Calculated minimum optical phonon frequency and shear modulus of crystals of three elements

Calculated with PET-MAD-S 1.6 in UPET, the minimum optical phonon frequency and shear modulus of 10 crystals of three elements are set out below.

```
crystal   structure  min. optical phonon at Γ (cm⁻¹)  shear modulus (GPa)
Hf2TiC3        Cmmm                            126.7                177.3
TaWMo4         Cmmm                            120.6                 97.3
BaRh2Sb2     I4/mmm                             73.6                 20.8
BeSnAs2         R3m                             61.7                 40.0
Sr2ZnP2      I4/mmm                             58.4                 16.8
KTlCl2        P-3m1                             43.6                  9.7
Cs3BrCl2      P-6m2                             35.9                  5.6
In6AsP5        P3m1                             31.6                 28.7
HgSnBi2         R3m                             21.1                  8.6
Mg3GaP        Pm-3m                            -96.0                 20.2
```

Of the crystals listed, Hf2TiC3 has the highest shear modulus (177.3 GPa) and Cs3BrCl2 the lowest shear modulus (5.6 GPa). The minimum optical phonon frequencies and shear moduli broadly rise together: crystals with a higher minimum optical phonon frequency mostly show a higher shear modulus. The tendency does not hold for Sr2ZnP2 and In6AsP5. Here the crystal with the higher minimum optical phonon frequency, Sr2ZnP2 (58.4 cm⁻¹ against 31.6 cm⁻¹), has the lower shear modulus (16.8 GPa against 28.7 GPa). The comparison of Cs3BrCl2 with Mg3GaP gives a further exception. The minimum optical phonon frequency is 35.9 cm⁻¹ for Cs3BrCl2 and -96.0 cm⁻¹ for Mg3GaP, so Cs3BrCl2 has the higher minimum optical phonon frequency, yet its shear modulus of 5.6 GPa is lower than the value of 20.2 GPa for Mg3GaP.

Imaginary phonon frequencies are recorded in the table as negative numbers. Any such value means that the structure is not stable in this form.